Here we have 9 films with (111) faces. For each one, the mean nearest-neighbour distance and surface energy were calculated with PET-OMat-S in UPET.

| crystal | crystal structure | film | mean nearest-neighbour distance (Å) | surface energy (J/m²) |
|---|---|---|---|---|
| Ta(111) | bcc | 13.3 Å | 2.7574 | 2.5 |
| ZrIr3(111) | Cu3Au type | 11.5 Å | 2.7634 | 2.1 |
| Co(111) | fcc | 18.3 Å | 2.4641 | 2.1 |
| Zr3Cd(111) | Cu3Au type | 7.6 Å | 3.0836 | 1.4 |
| TiAl3(111) | Cu3Au type | 4.6 Å | 2.7365 | 1.2 |
| LaPd3(111) | Cu3Au type | 7.2 Å | 2.9111 | 1.0 |
| Ag3Pt(111) | Cu3Au type | 9.3 Å | 2.8421 | 0.9 |
| Au(111) | fcc | 12.0 Å | 2.9297 | 0.6 |
| Cs2SnI6(111) | Fm-3m | 13.9 Å | 3.1821 | 0.0 |

In the table, Ta(111) has the highest surface energy. That value is 2.5 J/m². At the other end sits Cs2SnI6(111), with 0.0 J/m². The surface energy and the mean nearest-neighbour distance tend to go opposite ways. A higher surface energy usually comes with a smaller mean nearest-neighbour distance. There can be exceptions. Not every pair follows this. For Zr3Cd(111), the surface energy is 1.4 J/m², above the 0.9 J/m² of Ag3Pt(111). But the mean nearest-neighbour distance of Zr3Cd(111) is 3.0836 Å, which is larger than the 2.8421 Å of Ag3Pt(111).